Calculated bulk modulus and density of states near the Fermi level of crystals that contain gallium

Calculations with r2SCAN in VASP 6.6.1 gave the bulk modulus and density of states near the Fermi level listed here for 13 crystals that contain gallium.

| crystal | structure | bulk modulus (GPa) | DOS within 0.2 eV of the Fermi level (states/eV per atom) |
|---|---|---|---|
| MgGaNi2 | Heusler | 139 | 0.6 |
| Mg3GaAs | Pm-3m | 43 | 0.5 |
| CaGa2 | cubic Laves | 57 | 0.4 |
| GaNi | CsCl type | 175 | 0.4 |
| ScGa3 | Cu3Au type | 81 | 0.4 |
| GaInS2 | P4/mmm | 69 | 0.3 |
| GaAu5P | P4/mmm | 120 | 0.3 |
| AlGaSbN | Pmm2 | 61 | 0.3 |
| Ga4CoIr3 | Im-3m | 224 | 0.3 |
| CsGaCl3 | cubic perovskite | 35 | 0.2 |
| GaPd5P | P4/mmm | 185 | 0.1 |
| GaInBi2 | P-4m2 | 39 | 0.1 |
| GaInSb2 | R3m | 47 | 0.0 |

Within this table, the density of states near the Fermi level does not follow the bulk modulus in any clear way. Of the crystals, 3 contain indium. Their mean bulk modulus is 52 GPa, compared with 112 GPa for the remainder.